This table holds calculated interlayer binding energy, layer spacing and mean nearest-neighbour distance for 16 sheets that contain tellurium, obtained with rev-vdW-DF2 in VASP 6.6.1.

| crystal | form | binding energy of the two layers (J/m²) | layer spacing (Å) | mean nearest-neighbour distance (Å) |
|---|---|---|---|---|
| CoTe2 | turned 180°, Te over Te | 0.431 | 6.012 | 2.5323 |
| WTeS | turned 180°, S over W | 0.386 | 6.634 | 2.5336 |
| NbTeSe | turned 180°, Se over Nb | 0.401 | 6.729 | 2.6726 |
| WTeSe | turned 180°, Se over a hollow | 0.321 | 6.940 | 2.6155 |
| WTe2 | parallel, Te over a hollow | 0.351 | 7.106 | 2.7353 |
| PtTe | turned 180°, Te over Te | 0.388 | 7.212 | 2.6201 |
| VTe2 | turned 180°, Te over Te | 0.237 | 7.540 | 2.7069 |
| Ga2TeSe | turned 180°, Te over a hollow | 0.251 | 8.157 | 2.5225 |
| HgPbTe2 | parallel, Te over a hollow | 0.276 | 8.436 | 2.9131 |
| Bi2Te2Se | parallel, Te over Te | 0.345 | 10.044 | 3.0393 |
| Ti2PTe2 | parallel, Te over Te | 0.256 | 10.246 | 2.5945 |
| CdSiTe2Se | parallel, Te over Si | 0.322 | 10.360 | 2.7795 |
| GeBi2Te3Se | turned 180°, Te over Bi | 0.334 | 14.036 | 2.9989 |
| GeBiSbTe4 | turned 180°, Te over Ge | 0.324 | 14.197 | 3.0037 |
| SnSb2Te4 | parallel, Te over Sb | 0.313 | 14.235 | 3.0756 |
| GeSb2Te4 | turned 180°, Te over Te | 0.191 | 15.056 | 2.9819 |

Crystals with a larger mean nearest-neighbour distance mostly had a larger layer spacing as well. NbTeSe and Ga2TeSe went against this. NbTeSe had the larger mean nearest-neighbour distance, 2.6726 Å against 2.5225 Å, but its layer spacing, 6.729 Å, was smaller than the 8.157 Å of Ga2TeSe. WTe2 and Ti2PTe2 likewise departed from the tendency. With 2.7353 Å, WTe2 had a larger mean nearest-neighbour distance than Ti2PTe2, which had 2.5945 Å, but the layer spacing of WTe2 (7.106 Å) was smaller than that of Ti2PTe2 (10.246 Å). For layer spacing, the extremes were GeSb2Te4 at 15.056 Å and CoTe2 at 6.012 Å.